Data on crystals with the zinc-blende structure: elastic constant C44, maximum zone-centre phonon frequency without LO shift, Young's modulus and elastic constant C12

Calculations with PBE+D3(BJ) in CP2K 2026.2 provided the elastic constant C44, maximum zone-centre phonon frequency without LO shift, Young's modulus and elastic constant C12 for the 8 crystals with the zinc-blende structure in the following table.

```
crystal  C44 (GPa)  max. phonon at Γ, no LO shift (cm⁻¹)  Young's modulus (GPa)  C12 (GPa)
BAs          151.9                                696.63                 296.74       66.1
AlN          184.6                                655.16                 305.86      151.5
AlP           63.9                                445.09                 123.43       65.5
AlAs          53.8                                362.22                 104.20       53.8
AlSb          38.4                                320.40                  75.82       39.5
InP           42.2                                299.05                  80.24       51.5
AgS            5.6                                228.88                   5.91       67.1
AgBr           3.5                                113.30                   5.35       31.5
```

Every crystal holds the same place whether the table is sorted by Young's modulus or by elastic constant C44. For elastic constant C44, the extremes are AlN with 184.6 GPa and AgBr with 3.5 GPa. The elastic constant C44 falls steadily along AlN 184.6 GPa, AlP 63.9 GPa, AlAs 53.8 GPa, AlSb 38.4 GPa, where a single element is replaced by the next one down its group.